Computed effective electron mass, elastic constant C11 and Poisson's ratio of crystals that contain magnesium

Collected below are the effective electron mass, elastic constant C11 and Poisson's ratio of 14 crystals that contain magnesium, obtained from PBEsol calculations carried out with the unnamed plane-wave code.

```
crystal,structure,electron mass (mₑ),C11 (GPa),Poisson's ratio
Mg2AlCuTe4,I-42m,0.138,58,0.34
MgAg2SiSe4,I-42m,0.113,69,0.38
MgHf2ZnO6,R3,0.412,296,0.33
Mg2TeSe,R3m,0.186,62,0.35
Mg2SnS3,P-3m1,0.377,116,0.27
MgSiN2,I-42d,0.420,310,0.27
KMg2GaS4,I-42m,0.254,103,0.32
Mg2AlAuTe4,I-42m,0.114,57,0.36
MgSiO3,R3c,0.426,471,0.24
MgSn3C4N8,R-3m,0.565,89,0.34
MgRh2O4,spinel,0.575,235,0.37
MgZn5Se2S4,P3m1,0.153,111,0.32
La2MgHfO6,R3,2.479,244,0.28
CaMg2As2,P-3m1,0.365,107,0.21
```

A higher elastic constant C11 generally goes along with a larger effective electron mass in this table. Counter to this trend, the elastic constant C11 of Mg2SnS3 (116 GPa) is higher than that of MgSn3C4N8 (89 GPa), and yet the effective electron mass of Mg2SnS3 (0.377 mₑ) is smaller than that of MgSn3C4N8 (0.565 mₑ). Of the crystals listed, 4 contain oxygen. Their mean effective electron mass is 0.973 mₑ, against 0.269 mₑ for the remainder. Of the crystals listed, La2MgHfO6 has the largest effective electron mass, at 2.479 mₑ, and MgAg2SiSe4 the smallest, at 0.113 mₑ.